This memo reports formation energy and Poisson's ratio for 15 crystals that contain bismuth. All values come from LDA calculations in CP2K.

```
crystal             formation energy (eV/atom)  Poisson's ratio
In2CuBiSe2 (I-4m2)                      -0.204             0.36
Cd2BiSbO6 (R3)                          -1.298             0.36
BiSe (P2_1/c)                           -0.131             0.34
Bi2O3 (Fd-3m)                           -1.166             0.32
ZrTiCo2Bi2 (P-4m2)                      -0.390             0.31
Al2InBiAs2 (P3m1)                       -0.184             0.31
In2BiAs (I-42d)                         -0.088             0.30
InBi2SbTe4S2 (Pm)                       -0.292             0.28
Al2BiAs (P3m1)                          -0.177             0.27
Al3BiO6 (R3)                            -2.703             0.27
ScBi (rock salt)                        -0.838             0.27
BiSe (P-3m1)                            -0.273             0.27
Bi4Te4SeS (P2/m)                        -0.278             0.25
ScBiTe2S (R3m)                          -0.905             0.25
Ca6BiSbN2 (Fm-3m)                       -1.282             0.16
```

Across the table, the Poisson's ratio and the formation energy vary without a clear connection.